Calculated values of the volume per atom and density for 17 crystals that contain cobalt are collected in the table. The calculations used CHGNet 0.3.0 in the chgnet package. The mean atomic mass follows from the chemical formula alone and did not need any calculation.

```
crystal     structure  mean atomic mass (u)  volume per atom (Å³)  density (g/cm³)
Li4FeCo3O8       R-3m                 24.27                 8.474             4.76
CoNi2Si6         Immm                 38.31                13.129             4.85
MnCoB4           Pmm2                 26.19                 7.793             5.58
Mn3Co2O5         R-3m                 36.27                10.719             5.62
TiCoSi          P-62m                 44.96                13.102             5.70
BaCoSbF        P4/nmm                 84.26                23.107             6.05
YCoCuP2         I-4m2                 54.67                14.516             6.25
TiCo        CsCl type                 53.40                13.253             6.69
CoSbS          Pmn2_1                 70.92                17.132             6.87
CoSi        CsCl type                 43.51                10.421             6.93
Zr3AlCo8          R3m                 64.34                13.382             7.98
ZrGaCo2       Heusler                 69.70                14.000             8.27
MnFeCo3Ni3       P4mm                 57.96                10.920             8.81
CoTe        NiAs type                 93.27                17.523             8.84
FeCoAgPb        F-43m                107.46                16.793            10.63
CoRh           P4/mmm                 80.92                12.617            10.65
CoNi4Cu2Pt       P3m1                 76.98                11.889            10.75
```

On the whole, the density is higher where the mean atomic mass is higher. Against this tendency, BaCoSbF has a higher mean atomic mass than MnFeCo3Ni3 (84.26 u against 57.96 u) and still a lower density (6.05 g/cm³ against 8.81 g/cm³). Although the atoms of BaCoSbF are heavier, BaCoSbF is less dense than MnFeCo3Ni3 because they take up more room, 23.107 Å³ per atom against 10.920 Å³. Density is mean atomic mass divided by volume per atom, so the extra volume outweighs the extra mass. Compare YCoCuP2 and CoSi as well. The mean atomic mass of YCoCuP2 (54.67 u) is higher than that of CoSi (43.51 u), while the density of YCoCuP2 is lower, with 6.25 g/cm³ against 6.93 g/cm³. Why is YCoCuP2 the less dense crystal when its atoms are heavier than those of CoSi? The volume per atom decides it. It is 14.516 Å³ for YCoCuP2 and 10.421 Å³ for CoSi, and since density is mean atomic mass over volume per atom, the larger volume wins. The 3 crystals that contain silicon have a mean density of 5.83 g/cm³. For the others, the mean is 7.70 g/cm³. CoNi4Cu2Pt has the highest density in the table, 10.75 g/cm³, and Li4FeCo3O8 the lowest, 4.76 g/cm³.

Whether each of these crystals can be made is not shown by calculations of this kind, and a few of them exist only on paper.